We calculated the minimum direct gaps of 15 crystals that contain silicon with r2SCAN, using VASP 6.6.1, and collected the results in the table. The crystal structures were relaxed beforehand with another method, PBEsol. Unlike the other columns, the mean atomic mass comes from the chemical formula, not from the calculations.

| crystal | structure | minimum direct gap (eV) | mean atomic mass (u) |
|---|---|---|---|
| Si5Pb | C2/m | 0.165 | 58 |
| SiGeSn2 | R3m | 0.249 | 85 |
| ZnIn6SiN8 | Pm | 0.370 | 56 |
| SiGe9 | R3m | 0.555 | 68 |
| Tl2HgSiTe4 | I-42m | 0.708 | 143 |
| Si7Ge5 | P3m1 | 0.762 | 47 |
| WSi2O6 | C222 | 1.297 | 37 |
| HfTiSiGeO8 | Imm2 | 1.952 | 38 |
| TiSi3O8 | C2/m | 2.207 | 22 |
| Hf3Si3N8 | R3 | 3.242 | 52 |
| HfSiO4 | I4_1md | 3.948 | 45 |
| Ti2SiO6 | C222 | 4.126 | 24 |
| TiSi2O6 | C222 | 4.740 | 22 |
| HfSiGeO6 | P1 | 5.240 | 42 |
| SiO2 | P3_221 | 6.770 | 20 |

Among these crystals, Si5Pb has the smallest minimum direct gap (0.165 eV) and SiO2 the largest (6.770 eV). Compare the minimum direct gap and mean atomic mass columns: a larger minimum direct gap tends to go with a lower mean atomic mass. Not every pair follows this. For HfSiGeO6 and TiSi3O8 the minimum direct gap is 5.240 eV and 2.207 eV, and the mean atomic mass is 42 u and 22 u, so HfSiGeO6 has the larger minimum direct gap but the higher mean atomic mass. Take one more pair, Tl2HgSiTe4 and Si5Pb. The minimum direct gap is 0.708 eV for Tl2HgSiTe4 and 0.165 eV for Si5Pb, so Tl2HgSiTe4 has the larger minimum direct gap. Still, the mean atomic mass of Tl2HgSiTe4 (143 u) is higher than that of Si5Pb (58 u). Averaged over the 8 crystals that contain oxygen, the minimum direct gap is 3.785 eV. The remaining crystals average 0.864 eV.

Keep in mind that such calculations cannot show whether every one of these crystals can be made, and some are known only on paper.